Density of states near the Fermi level and Fermi velocity of crystals that contain niobium

For 10 crystals that contain niobium, the density of states near the Fermi level and Fermi velocity were calculated with PW91, using VASP, and the results are collected in the following table. Prior to these calculations, all structures were relaxed with PBE. The mean atomic mass given in the table is not a result of the calculations but follows directly from the formula.

| crystal | mean atomic mass (u) | DOS within 0.2 eV of the Fermi level (states/eV per atom) | mean Fermi velocity (×10⁵ m/s) |
|---|---|---|---|
| TiNbCN (R3m) | 41.7 | 0.4 | 6.07 |
| NbVC2 (R-3m) | 42.0 | 0.4 | 4.68 |
| NbMnP2 (P-3m1) | 52.4 | 0.6 | 2.99 |
| NbC (rock salt) | 52.5 | 0.4 | 7.96 |
| ZrNbCN (Pmm2) | 52.5 | 0.8 | 2.96 |
| ZrNbSiC (R3m) | 56.1 | 0.7 | 3.43 |
| ScNbVMo (Pm) | 71.2 | 1.3 | 2.84 |
| HfNbC2 (R-3m) | 73.9 | 0.3 | 6.19 |
| TaNbAsP (Imm2) | 94.9 | 0.2 | 3.31 |
| NbNiWMo (F-43m) | 107.8 | 1.2 | 2.59 |

Crystals with a higher density of states near the Fermi level tend, on the whole, to have a lower Fermi velocity. TiNbCN departs from this tendency. Its density of states near the Fermi level is higher than that of TaNbAsP (0.4 states/eV per atom against 0.2 states/eV per atom), yet its Fermi velocity is higher (6.07 ×10⁵ m/s against 3.31 ×10⁵ m/s). The 6 crystals that contain carbon have a mean density of states near the Fermi level of 0.5 states/eV per atom, compared with 0.8 states/eV per atom for the remainder.